Using MACE with MACE-MPA-0, we calculated the formation energy and volume per atom of 9 crystals of space group P4mm that contain germanium, and the results are collected in the table.

```
crystal     formation energy (eV/atom)  volume per atom (Å³)
FeNi3Ir3Ge                       -0.07                  13.0
LiLaAg4Ge4                       -0.16                  21.4
TaSiGe                           -0.28                  15.5
Pt2SiGe                          -0.47                  15.3
Zr2Ge2TeO                        -1.03                  18.7
Zr2Ge2SO                         -1.25                  16.2
TiGeO3                           -2.31                  13.5
ZrGeO3                           -2.37                  14.6
HfGeO3                           -2.50                  14.2
```

In this set, knowing the volume per atom of a crystal says little about its formation energy. No monotonic trend in volume per atom appears down the group: TiGeO3 13.5 Å³, ZrGeO3 14.6 Å³, HfGeO3 14.2 Å³.